# Table of band gap and maximum zone-centre phonon frequency without LO shift for crystals of space group P6_3/mmc that contain sulfur

The table lists the band gap and maximum zone-centre phonon frequency without LO shift of 11 crystals of space group P6_3/mmc that contain sulfur. All values were calculated with PBE in the unnamed code.

```
crystal,band gap (eV),"max. phonon at Γ, no LO shift (cm⁻¹)"
TaPbS2,0.00,375.85
LiTaS2,0.17,609.56
LiCuS,0.76,346.93
TaSnS2,0.00,376.95
MgS2,0.89,492.61
BaHfS3,0.19,362.25
TaInS2,0.00,382.93
CuInS2,0.78,424.78
BaSnS3,0.47,328.62
BaZrS3,0.00,359.64
GaInS3,0.00,348.45
```

If only the 4 crystals that contain tantalum are counted, the mean band gap is 0.04 eV. The other crystals give a mean of 0.44 eV. The maximum zone-centre phonon frequency without LO shift does not follow the band gap in any clear way in this table.